Band gap and effective electron mass in crystals of space group P4/mmm, calculated values

Values of band gap and effective electron mass for 9 crystals of space group P4/mmm. They were calculated in VASP 6.6.1 with revTPSS. Before these calculations, all structures had been relaxed with r2SCAN. Unlike the other columns, the mean atomic mass is derived from the formula.

| crystal | band gap (eV) | mean atomic mass (u) | electron mass (mₑ) |
|---|---|---|---|
| NaLaZr2O6 | 3.26 | 44 | 0.579 |
| SrCaHf2O6 | 3.82 | 58 | 0.475 |
| K2TaSbO6 | 0.96 | 48 | 0.241 |
| BaSn2PbO6 | 1.40 | 68 | 0.233 |
| KLaSn2O6 | 1.72 | 51 | 0.211 |
| Ba4ZrHf2TiO12 | 2.48 | 62 | 0.672 |
| CsSnICl2 | 0.48 | 90 | 0.091 |
| BaCaSn2O6 | 1.50 | 51 | 0.194 |
| SrCaZr2O6 | 3.44 | 41 | 0.498 |

The largest effective electron mass is that of Ba4ZrHf2TiO12, at 0.672 mₑ. The smallest effective electron mass is that of CsSnICl2, at 0.091 mₑ. A larger band gap mostly goes with a larger effective electron mass in this table. An example that breaks the trend is SrCaHf2O6, whose band gap of 3.82 eV is larger than the 2.48 eV of Ba4ZrHf2TiO12, but whose effective electron mass of 0.475 mₑ is smaller than the 0.672 mₑ of Ba4ZrHf2TiO12. KLaSn2O6 and K2TaSbO6 also break the trend. KLaSn2O6 has the larger band gap (1.72 eV against 0.96 eV), but its effective electron mass of 0.211 mₑ is smaller than the 0.241 mₑ of K2TaSbO6. The 3 crystals that contain zirconium have a mean effective electron mass of 0.583 mₑ. The others have a mean effective electron mass of 0.241 mₑ.

Whether each crystal can be made is not shown by calculations like these. Some may exist only on paper.